**Summary: substitution energy, distance to the site's neighbours and change in volume per atom of niobium-doped crystals that contain oxygen**

The table lists the substitution energy, distance to the site's neighbours and change in volume per atom of 11 niobium-doped crystals that contain oxygen, which I calculated with PET-MAD-S 1.6 in UPET.

| crystal | crystal structure | defect | substitution energy (eV) | mean distance to neighbours (Å) | change in volume (%) |
|---|---|---|---|---|---|
| IrRuO4 | Cmmm | Nb-doped, cell of 24 atoms | -5.4 | 1.985 | 1.52 |
| ReO3 | P6_322 | Nb-doped, +1.5% biaxial strain in the (0001) plane, cell of 24 atoms | -3.4 | 1.971 | 1.08 |
| Re3MoO12 | Pmmm | Nb-doped, cell of 32 atoms | -3.1 | 1.950 | 1.74 |
| ReMoO6 | P4mm | Nb-doped, cell of 32 atoms | -2.2 | 1.980 | 2.15 |
| WGeO5 | Pmma | Nb-doped, cell of 28 atoms | -1.2 | 2.050 | 0.95 |
| ReWO6 | Fm-3m | Nb-doped, cell of 32 atoms | -1.1 | 1.945 | 0.85 |
| CaMo2PbO8 | I-4 | Nb-doped, cell of 24 atoms | -0.4 | 1.871 | -3.07 |
| WMoO6 | Cmcm | Nb-doped, cell of 32 atoms | -0.2 | 1.923 | 1.02 |
| ZrWCO | R3m | Nb-doped, cell of 28 atoms | 0.9 | 2.285 | -1.39 |
| Ti4O5 | I4/m | Nb-doped, cell of 36 atoms | 1.3 | 2.151 | 0.80 |
| SrTi2PbO6 | I4mm | Nb-doped, cell of 30 atoms | 1.5 | 1.974 | 0.08 |

Most crystals with a larger change in volume per atom have a lower substitution energy. This does not hold for Nb-doped Ti4O5 and Nb-doped CaMo2PbO8. With 0.80 % against -3.07 %, Nb-doped Ti4O5 has the larger change in volume per atom, yet its substitution energy is higher: 1.3 eV against -0.4 eV.

Averaged over the 4 crystals that contain rhenium, the change in volume per atom is 1.46 %, against -0.01 % for the rest. The largest change in volume per atom I found is that of Nb-doped ReMoO6 (2.15 %). The smallest change in volume per atom is that of Nb-doped CaMo2PbO8 (-3.07 %). All defects are neutral. Their energies are for atoms exchanged with the pure elements.